**Table of maximum lasting d-shell moment and Sommerfeld coefficient for crystals of space group Fd-3m**

We ran PBEsol+DMFT calculations in w2dynamics 1.1.5 on the bands of Quantum ESPRESSO 7.5 for 6 crystals of space group Fd-3m. The table shows the resulting maximum lasting d-shell moment and Sommerfeld coefficient. The crystal structures were relaxed beforehand with another method, r2SCAN. The DMFT results are for the paramagnetic state at 600 K. The mean atomic mass is not a calculated result. It follows from the formula.

| crystal | mean atomic mass (u) | max. lasting moment of a d shell (μB) | Sommerfeld coefficient γ (mJ/(K²·mol of atoms)) |
|---|---|---|---|
| TiW | 115.85 | 0.3 | 4.32 |
| VW | 117.39 | 0.2 | 2.84 |
| Nb | 92.91 | 0.1 | 2.41 |
| WMo | 139.90 | 0.0 | 1.50 |
| NbW | 138.37 | 0.1 | 1.49 |
| AuPd | 151.69 | 0.0 | 1.25 |

As a rule, a larger maximum lasting d-shell moment comes with a larger Sommerfeld coefficient. There may be exceptions. Compare NbW (maximum lasting d-shell moment 0.1 μB, Sommerfeld coefficient 1.49 mJ/(K²·mol of atoms)) with WMo (maximum lasting d-shell moment 0.0 μB, Sommerfeld coefficient 1.50 mJ/(K²·mol of atoms)). NbW has the larger maximum lasting d-shell moment, yet the smaller Sommerfeld coefficient.